Crystals of three elements: density, formation energy and mean nearest-neighbour distance

The calculations cover 9 crystals of three elements. They were run with PBEsol in VASP 6.6.1. The table collects the resulting density, formation energy and mean nearest-neighbour distance. Unlike the other columns, the mean atomic mass is not computed. It is taken from the formula.

| crystal | density (g/cm³) | mean atomic mass (u) | formation energy (eV/atom) | mean nearest-neighbour distance (Å) |
|---|---|---|---|---|
| Re6WMo (P-6m2) | 19.52 | 174.6 | 0.13 | 2.72 |
| HfVN2 (R-3m) | 10.75 | 64.4 | -1.55 | 2.13 |
| CuAg5Sb2 (Pm) | 9.77 | 105.8 | 0.05 | 2.85 |
| InCuSn (Cm) | 7.93 | 99.0 | 0.08 | 2.67 |
| TlCuO (P4_322) | 7.84 | 94.6 | -0.44 | 2.06 |
| MnHg2S3 (I-4m2) | 6.54 | 92.0 | -0.29 | 2.45 |
| Ag3PTe4 (I-42m) | 6.10 | 108.1 | 0.07 | 2.60 |
| MgMn2O4 (Fddd) | 4.38 | 28.3 | -2.03 | 1.91 |
| Fe2PO5 (I4_1/amd) | 4.18 | 27.8 | -1.73 | 1.73 |

A larger mean nearest-neighbour distance usually means a higher formation energy in this table. The link is a tendency, not an exact one. Compare CuAg5Sb2 with InCuSn. The mean nearest-neighbour distance of CuAg5Sb2 is larger, 2.85 Å against 2.67 Å. But the formation energy of CuAg5Sb2 is lower, 0.05 eV/atom against 0.08 eV/atom. The largest mean nearest-neighbour distance in the table is that of CuAg5Sb2. The smallest is that of Fe2PO5.